For 8 crystals that contain tin we calculated the Young's modulus, maximum zone-centre phonon frequency without LO shift and Poisson's ratio with SevenNet-0, using SevenNet. The results are collected in the table below.

| crystal | Young's modulus (GPa) | max. phonon at Γ, no LO shift (cm⁻¹) | Poisson's ratio |
|---|---|---|---|
| NiAg2Sn (Pm) | 29 | 200.35 | 0.4367 |
| Ni3Ag2PdSn2 (Pm) | 58 | 207.51 | 0.4203 |
| SrCaCo8Sn4 (I422) | 55 | 225.89 | 0.3867 |
| MgSn4Se2S3 (Cm) | 49 | 228.11 | 0.3180 |
| CoNiPd4Sn2 (Pmmm) | 112 | 188.47 | 0.3822 |
| Ge11Sn (Cm) | 28 | 202.57 | 0.3891 |
| AuPdSn8 (C222) | 22 | 125.19 | 0.4247 |
| SnSiO4 (P-3m1) | 71 | 1127.96 | 0.3796 |

The Poisson's ratio broadly decreases as the maximum zone-centre phonon frequency without LO shift increases across the table. This tendency is not without exceptions. Ni3Ag2PdSn2 has a higher maximum zone-centre phonon frequency without LO shift than CoNiPd4Sn2 (207.51 cm⁻¹ against 188.47 cm⁻¹), yet its Poisson's ratio is higher (0.4203 against 0.3822). The highest Poisson's ratio in the table is that of NiAg2Sn (0.4367), and the lowest is that of MgSn4Se2S3 (0.3180).